### Lattice parameter a and density for a set of crystals with the cubic perovskite structure

This section reports the lattice parameter a and density of 15 crystals with the cubic perovskite structure. The values were computed at the PET-MAD-S 1.6 level using UPET. The mean atomic mass requires no calculation of the crystal. It is fixed by the composition.

<table>
<tr><th>crystal</th><th>a (Å)</th><th>density (g/cm³)</th><th>mean atomic mass (u)</th></tr>
<tr><td>CsCdBr3</td><td>5.5339</td><td>4.8</td><td>97.01</td></tr>
<tr><td>CsCaBr3</td><td>5.7060</td><td>3.7</td><td>82.54</td></tr>
<tr><td>SnPbO3</td><td>4.0796</td><td>9.1</td><td>74.78</td></tr>
<tr><td>CsCdCl3</td><td>5.2547</td><td>4.0</td><td>70.33</td></tr>
<tr><td>TaAgO3</td><td>3.9540</td><td>9.0</td><td>67.36</td></tr>
<tr><td>RbWO3</td><td>3.9711</td><td>8.4</td><td>63.46</td></tr>
<tr><td>TiBiO3</td><td>3.9223</td><td>8.4</td><td>60.97</td></tr>
<tr><td>NaCaBr3</td><td>5.6338</td><td>2.8</td><td>60.56</td></tr>
<tr><td>CsCdF3</td><td>4.4726</td><td>5.6</td><td>60.46</td></tr>
<tr><td>LaInO3</td><td>4.1199</td><td>7.2</td><td>60.35</td></tr>
<tr><td>LiPbF3</td><td>3.8697</td><td>7.8</td><td>54.23</td></tr>
<tr><td>LiTaO3</td><td>3.9304</td><td>6.5</td><td>47.18</td></tr>
<tr><td>RbNbF3</td><td>4.3127</td><td>4.9</td><td>47.07</td></tr>
<tr><td>LaTiO3</td><td>3.9297</td><td>6.4</td><td>46.95</td></tr>
<tr><td>CsCaF3</td><td>4.5164</td><td>4.1</td><td>46.00</td></tr>
</table>

The lattice parameter a ranges from 3.8697 Å for LiPbF3 to 5.7060 Å for CsCaBr3. Where the density is higher, the lattice parameter a is mostly smaller. SnPbO3 and LiPbF3 run against this tendency. SnPbO3 has the higher density (9.1 g/cm³ against 7.8 g/cm³), yet its lattice parameter a is larger (4.0796 Å against 3.8697 Å). Averaged over the 3 crystals that contain bromine, the lattice parameter a is 5.6246 Å. The remaining crystals average 4.1944 Å.